## Results for crystals that contain oxygen: longitudinal speed of sound, formation energy, Poisson's ratio and transverse speed of sound

For 6 crystals that contain oxygen, we calculated the longitudinal speed of sound, formation energy, Poisson's ratio and transverse speed of sound with PBEsol, using the unnamed plane-wave code. The results are collected in the table below.

| crystal | structure | longitudinal speed of sound (km/s) | formation energy (eV/atom) | Poisson's ratio | transverse speed of sound (km/s) |
|---|---|---|---|---|---|
| Sc2TiSnO7 | Cm | 6.763 | -2.9022 | 0.35 | 3.3 |
| HfSi2GeO8 | Pm | 4.079 | -2.5914 | 0.08 | 2.7 |
| ScAl3O6 | R3 | 9.730 | -3.1855 | 0.27 | 5.5 |
| TaNbO4 | Cmmm | 7.032 | -2.6295 | 0.33 | 3.6 |
| MgBiSbO6 | P4_2nm | 6.034 | -1.5572 | 0.29 | 3.3 |
| Hf4C3O | Cmmm | 6.040 | -1.4653 | 0.21 | 3.7 |

Crystals with a higher longitudinal speed of sound mostly show a lower formation energy, although not every pair need follow this. One departure concerns Hf4C3O and HfSi2GeO8. With 6.040 km/s, Hf4C3O has a higher longitudinal speed of sound than HfSi2GeO8 with 4.079 km/s, but its formation energy is higher: -1.4653 eV/atom compared with -2.5914 eV/atom. Looking at the formation energy, the largest value belongs to Hf4C3O (-1.4653 eV/atom) and the smallest to ScAl3O6 (-3.1855 eV/atom).

Not all of these crystals are necessarily accessible in practice, since calculations of this kind cannot show whether they can be made, and some exist only on paper.